Calculated values of mean nearest-neighbour distance and band gap for 15 crystals of three elements are collected in the table. The calculations used B1WC in VASP.

| crystal | mean nearest-neighbour distance (Å) | band gap (eV) |
|---|---|---|
| MgHgTe2 (P3m1) | 2.788 | 1.1 |
| MnCdTe2 (P-4m2) | 2.746 | 1.5 |
| HgZnTe2 (P3m1) | 2.676 | 0.9 |
| ScCuSe2 (I-42d) | 2.455 | 2.1 |
| AlAgSe2 (I-42d) | 2.446 | 2.2 |
| AlCuS2 (Pmn2_1) | 2.212 | 1.4 |
| MgHfN2 (R-3m) | 2.201 | 2.3 |
| ScInN2 (P-4m2) | 2.105 | 2.4 |
| MgTiN2 (R-3m) | 2.093 | 1.4 |
| BaTiO3 (R-3) | 2.039 | 5.1 |
| HfZnN2 (P3m1) | 2.016 | 3.4 |
| ZnSnO3 (R3c) | 1.998 | 2.9 |
| TiZnN2 (P3m1) | 1.971 | 2.2 |
| MgTiO3 (R-3) | 1.893 | 5.2 |
| AlGaO3 (R3c) | 1.872 | 5.7 |

The band gap is largest for AlGaO3 (5.7 eV) and smallest for HgZnTe2 (0.9 eV). On the whole, the crystals with a larger band gap are those with a smaller mean nearest-neighbour distance, with some exceptions. AlAgSe2 runs against this: its band gap is larger than that of MgTiN2 (2.2 eV against 1.4 eV), yet its mean nearest-neighbour distance, 2.446 Å, is larger than the 2.093 Å of MgTiN2. Likewise, BaTiO3 has a larger band gap than TiZnN2 (5.1 eV vs. 2.2 eV), and still the mean nearest-neighbour distance of BaTiO3, 2.039 Å, is larger than that of TiZnN2, 1.971 Å. For the 4 crystals that contain oxygen, the mean band gap comes to 4.7 eV. The other crystals give a mean of 1.9 eV.